**Distance to the site's neighbours and maximum atomic spin moment of point defects in crystals that contain yttrium**

The following table collects the distance to the site's neighbours and maximum atomic spin moment for 7 point defects in crystals that contain yttrium. Every entry comes from a calculation with LDA in the unnamed code.

```
crystal	crystal structure	defect	mean distance to neighbours (Å)	max. spin moment of an atom (μB)
LaYO3	P-3m1	Sr-doped, cell of 30 atoms	2.623	0.151
LaYAl2O6	R32	Pb-doped, cell of 40 atoms	2.199	0.139
Y2O3	R-3c	As-doped, cell of 30 atoms	2.937	0.449
YScAl2O6	R3	Hg-doped, cell of 40 atoms	2.262	0.144
Y2ScAlN4	R-3m	C-doped, cell of 32 atoms	2.292	0.348
YTaO4	C2/c	Mg-doped, cell of 24 atoms	2.300	0.110
YB6	Pm-3m	12.5% Er	2.969	2.265
```

Of all the crystals listed, YB6 with 12.5% Er has the largest distance to the site's neighbours, 2.969 Å, while Pb-doped LaYAl2O6 has the smallest, 2.199 Å. Comparing the columns, crystals with a larger distance to the site's neighbours mostly have a larger maximum atomic spin moment as well. An exception appears with Mg-doped YTaO4 and Hg-doped YScAl2O6. Although Mg-doped YTaO4 has the larger distance to the site's neighbours (2.300 Å against 2.262 Å), its maximum atomic spin moment of 0.110 μB is smaller than the 0.144 μB of Hg-doped YScAl2O6. The 3 crystals that contain aluminium have a mean distance to the site's neighbours of 2.251 Å. For the others, the mean is 2.707 Å.